We calculated the transverse speed of sound, elastic constant C11 and Young's modulus for 18 crystals of two elements with MACE-MPA-0 in MACE. The results are given in the table.

```
crystal   structure  transverse speed of sound (km/s)  C11 (GPa)  Young's modulus (GPa)
MgO       rock salt                               5.7      265.5                 272.65
Si3Ge5        P-43m                               3.2      117.2                 109.34
NaH       rock salt                               3.4       41.2                  39.92
WB2        P6_3/mmc                               3.9      611.2                 473.89
LiGa3    Cu3Au type                               1.7       62.7                  40.06
LaB6          Pm-3m                               4.7      417.9                 267.00
LiPt      CsCl type                               1.9      143.4                 126.32
AgAu         P4/mmm                               1.4      145.1                  72.81
AsTe      rock salt                               2.0      142.5                  68.46
VSi2         P6_222                               5.6      424.9                 365.71
YTl3     Cu3Au type                               1.4       67.4                  56.55
V7Ru          Im-3m                               3.0      324.0                 176.87
CaHg      CsCl type                               1.6       50.8                  45.13
FePd        WC type                               2.5      254.2                 161.50
Ge5Sn3        P-43m                               2.0       72.4                  56.98
Zn2Al7        P-31m                               2.4      101.6                  56.06
MgGa3    Cu3Au type                               1.4       60.5                  29.93
MgIn3    Cu3Au type                               1.2       47.7                  25.18
```

- When the crystals were compared by Young's modulus and by elastic constant C11, a higher Young's modulus was mostly matched by a higher elastic constant C11.
- This did not hold for MgO and LaB6. Although the Young's modulus was higher for MgO (272.65 GPa) than for LaB6 (267.00 GPa), the elastic constant C11 of MgO (265.5 GPa) was lower than that of LaB6 (417.9 GPa).
- Reading down the column, we found the highest elastic constant C11 for WB2 (611.2 GPa) and the lowest elastic constant C11 for NaH (41.2 GPa).